**Table of volume per atom, bulk modulus, density and maximum zone-centre phonon frequency without LO shift: crystals of space group Cm**

For 15 crystals of space group Cm we have calculated the volume per atom, bulk modulus, density and maximum zone-centre phonon frequency without LO shift with PET-OMat-S, and the runs were done in UPET 0.3.1. The results are tabulated below.

| crystal | volume per atom (Å³) | bulk modulus (GPa) | density (g/cm³) | max. phonon at Γ, no LO shift (cm⁻¹) |
|---|---|---|---|---|
| Ge4SnTe4S | 28.1 | 30 | 5.622 | 235 |
| In4Ni5Sn | 17.0 | 86 | 8.518 | 235 |
| Ta2AlCo8Ir | 12.2 | 185 | 11.895 | 347 |
| KScAl2Au2 | 22.3 | 45 | 6.611 | 322 |
| Mg3HgSe2S2 | 25.8 | 48 | 3.983 | 314 |
| TaAl2Co3 | 13.0 | 166 | 8.778 | 401 |
| HfTi7Si8 | 15.3 | 145 | 5.021 | 456 |
| Al2Ga3Sb3P2 | 26.0 | 56 | 4.410 | 390 |
| Al4SbAs2P | 24.4 | 64 | 3.497 | 403 |
| Sc2AlInN4 | 11.2 | 192 | 5.352 | 626 |
| Mg6Te5S | 32.3 | 36 | 3.493 | 314 |
| Al4InSb5 | 31.4 | 46 | 4.403 | 306 |
| HfTaSi3Ge | 16.1 | 136 | 8.857 | 403 |
| Ga2In2SbP3 | 25.7 | 56 | 4.710 | 331 |
| Si4Ge5Pb | 23.8 | 61 | 4.758 | 445 |

For bulk modulus, the extremes are Sc2AlInN4 at 192 GPa and Ge4SnTe4S at 30 GPa, the former being the highest and the latter the lowest in the set. Where the bulk modulus is higher, the volume per atom is mostly smaller, though not in every case. Compare Al2Ga3Sb3P2 and KScAl2Au2. Although Al2Ga3Sb3P2 has the higher bulk modulus (56 GPa, with 45 GPa for KScAl2Au2), its volume per atom is larger, at 26.0 Å³ against 22.3 Å³. The 3 crystals that contain tantalum have a mean bulk modulus of 162 GPa, against 72 GPa for the others.